**Results for films that contain indium: electron affinity, band gap and ionisation energy**

This table gives calculated values, not measured ones: the electron affinity, band gap and ionisation energy of 12 films that contain indium, obtained with PBE in VASP. A relaxation with LDA precedes these calculations and supplies the crystal structures.

```
crystal             crystal structure                     film  electron affinity (eV)  band gap (eV)  ionisation energy (eV)
InCuTe2(110)                    I-42d                    6.5 Å                    4.51          0.204                    4.72
InTlTe2(101)                   I4/mcm                   10.7 Å                    4.02          0.504                    4.52
InN(10-10)                   wurtzite                    6.1 Å                    4.43          0.579                    5.01
Al2InSb3(11-20)                  P3m1                    8.8 Å                    4.03          0.715                    4.74
AlIn2Sb3(11-20)                  P3m1                    9.0 Å                    3.91          0.728                    4.63
GaInN2(11-20)                       –   8 Å, In at the surface                    4.49          0.819                    5.30
GaInSb2(11-20)                    R3m                    4.4 Å                    3.71          1.059                    4.77
InP(10-10)                   wurtzite                   14.3 Å                    4.01          1.069                    5.08
Y2Ga5In3N10(11-20)                  –    8 Å, Y at the surface                    2.38          1.258                    3.64
ScInN2(010)                      Pmmn                    9.0 Å                    2.50          1.524                    4.03
In2O3(0001)                      R-3c                    9.6 Å                    4.76          1.584                    6.34
Ga3InO6(100)                        –  12 Å, In at the surface                    4.24          2.324                    6.56
```

Y2Ga5In3N10(11-20) marks the lower end of the electron affinity values with 2.38 eV, and In2O3(0001) the upper end with 4.76 eV. Crystals with a higher ionisation energy mostly have a larger electron affinity as well. Counter to this tendency, the electron affinity of InP(10-10) (4.01 eV) is smaller than that of InCuTe2(110) (4.51 eV), even though the ionisation energy of InP(10-10) is higher (5.08 eV vs 4.72 eV). The comparison of GaInSb2(11-20) with InTlTe2(101) gives another counterexample. Although GaInSb2(11-20) has the higher ionisation energy of the two (4.77 eV against 4.52 eV), its electron affinity is smaller than that of InTlTe2(101), at 3.71 eV against 4.02 eV. The 4 crystals that contain nitrogen have a mean electron affinity of 3.45 eV, the others a mean of 4.15 eV.